**Table: maximum zone-centre phonon frequency without LO shift and elastic constant C12 for crystals that contain sulfur**

Each row of the table is one of 9 crystals that contain sulfur. The maximum zone-centre phonon frequency without LO shift and elastic constant C12 are given for each. The calculations used PET-OMAD-S and were run in UPET 0.3.1.

| crystal | structure | max. phonon at Γ, no LO shift (cm⁻¹) | C12 (GPa) |
|---|---|---|---|
| BeSO4 | I-4 | 1109 | -22.7 |
| YTlS2 | R-3m | 265 | 26.7 |
| Cd2TeS | P-4m2 | 236 | 28.8 |
| SrHf2W2S6 | P4/mmm | 397 | 36.4 |
| NaAg2SbS4 | I-42m | 350 | 41.3 |
| ZnCd3Hg2Se5S | P3m1 | 278 | 44.8 |
| CdS | rock salt | 146 | 48.6 |
| CuAgHgPbS4 | I-4 | 284 | 55.2 |
| MgGeS3 | R-3 | 367 | 61.2 |

Look at the maximum zone-centre phonon frequency without LO shift and elastic constant C12 columns side by side. No clear trend appears in this set. In this set, BeSO4 has the highest maximum zone-centre phonon frequency without LO shift: 1109 cm⁻¹. CdS lies at the other end, with 146 cm⁻¹.